**Elastic constant C11, Debye temperature and elastic constant C13 of crystals of space group P4/mmm**

The following values of the elastic constant C11, Debye temperature and elastic constant C13 refer to 14 crystals of space group P4/mmm and were obtained from MACE-MPA-0 calculations performed with MACE.

\begin{tabular}{lrrr}
\hline
crystal & C11 (GPa) & elastic Debye temperature (K) & C13 (GPa) \\
\hline
InCu6Sn & 147.2 & 288.99 & 92.52 \\
Mg2ZnCdO4 & 221.7 & 529.35 & 107.97 \\
HfWC2 & 621.8 & 548.53 & 164.59 \\
NbWGe4 & 260.4 & 435.23 & 84.78 \\
Cs2NaLaCl6 & 23.9 & 172.37 & 7.05 \\
Al4CuRu & 227.1 & 487.74 & 59.45 \\
LuBi2ClO4 & 155.4 & 247.18 & 31.39 \\
Co2PtRuSi8 & 217.1 & 328.64 & 153.94 \\
Nb2MnFe & 326.8 & 394.18 & 150.78 \\
RbLaRu2O6 & 222.5 & 416.57 & 139.61 \\
BaZrAl2O6 & 286.4 & 649.12 & 100.55 \\
CaZrSO2 & 267.3 & 425.79 & 33.55 \\
Ba3ZrRu2O9 & 243.2 & 450.69 & 113.87 \\
NaYBiI & 67.4 & 184.01 & 15.20 \\
\hline
\end{tabular}

With 649.12 K, BaZrAl2O6 shows the highest Debye temperature of the set, while Cs2NaLaCl6, with 172.37 K, shows the lowest. In general, a higher elastic constant C11 goes together with a higher Debye temperature in this set, although the relation is not strict. The tendency does not hold for Nb2MnFe and Mg2ZnCdO4. With an elastic constant C11 of 326.8 GPa, Nb2MnFe exceeds Mg2ZnCdO4 (221.7 GPa) in this respect, but its Debye temperature of 394.18 K is lower than that of Mg2ZnCdO4, which is 529.35 K. For the subset of 3 crystals that contain zirconium, the average Debye temperature amounts to 508.53 K, whereas the other crystals give an average of 366.62 K. It should be kept in mind that calculations of this type say nothing about whether all of these crystals can be made. Some exist only on paper.